### Mean nearest-neighbour distance, formation energy and band gap across crystals that contain oxygen

I calculated the mean nearest-neighbour distance, formation energy and band gap for 10 crystals that contain oxygen with PBEsol, using VASP 6.6.1, and put the results in the table below. Whether each of these crystals can actually be made isn't something these calculations reveal, and some of them exist only on paper.

```
crystal     structure  mean nearest-neighbour distance (Å)  formation energy (eV/atom)  band gap (eV)
Zn3CuO4          Imm2                                1.986                     -1.1615          0.000
CrSbO4           Cmcm                                1.927                     -1.4687          0.000
AlFeBi2O6        C2/m                                1.967                     -1.6667          0.000
HfWO5            Pmm2                                1.889                     -2.6568          0.198
ZrSn3O6        P4/mmm                                2.203                     -1.8970          1.717
LuScAl2O6      P4/mmm                                1.963                     -3.0985          1.777
Y2ZrPbO6        I-42m                                2.200                     -2.7968          2.308
ZrSiGeSnO8        I-4                                1.788                     -2.4398          2.713
ZrHf3O8          R-3m                                2.172                     -3.5947          3.533
LaNbO4           C2/c                                1.974                     -3.2644          3.604
```

For the 4 crystals that contain zirconium, the mean band gap is 2.568 eV. For all the others it is 0.930 eV. The band gap and the formation energy tend to move in opposite directions here. Where the band gap is larger, the formation energy is usually lower. A case that breaks the pattern is ZrSiGeSnO8. Its band gap is larger than that of LuScAl2O6 (2.713 eV vs. 1.777 eV), and still its formation energy is higher, -2.4398 eV/atom against -3.0985 eV/atom for LuScAl2O6.